Crystals of space group P1: formation energy and mean nearest-neighbour distance

We calculated the formation energy and mean nearest-neighbour distance of 8 crystals of space group P1 with PET-OMAD-S in UPET 0.3.1, and the table summarizes the results. The mean atomic mass in the table is not a result of the calculations. It follows directly from the formula.

| crystal | formation energy (eV/atom) | mean atomic mass (u) | mean nearest-neighbour distance (Å) |
|---|---|---|---|
| Si5Ge7N16 | -0.6429 | 31 | 1.761 |
| Cd4Si2GeSnN8 | -0.3166 | 51 | 1.911 |
| K3NaH4S4 | -0.7329 | 23 | 1.916 |
| Si5Ge3 | 0.1249 | 45 | 2.369 |
| Al2Ga3InP6 | -0.4149 | 47 | 2.369 |
| Mg4Te2SeS | -1.0461 | 58 | 2.570 |
| Sc2GeTe2Se2 | -0.9657 | 82 | 2.687 |
| Cs8Mg4Sb3AsI4 | -0.8538 | 105 | 3.154 |

The mean nearest-neighbour distance is largest for Cs8Mg4Sb3AsI4 (3.154 Å) and smallest for Si5Ge7N16 (1.761 Å). The mean atomic mass and the mean nearest-neighbour distance tend to go together in this table: a higher mean atomic mass usually comes with a larger mean nearest-neighbour distance. Compare Cd4Si2GeSnN8 with Si5Ge3. Although Cd4Si2GeSnN8 has the higher mean atomic mass (51 u versus 45 u), its mean nearest-neighbour distance of 1.911 Å is smaller than the 2.369 Å of Si5Ge3.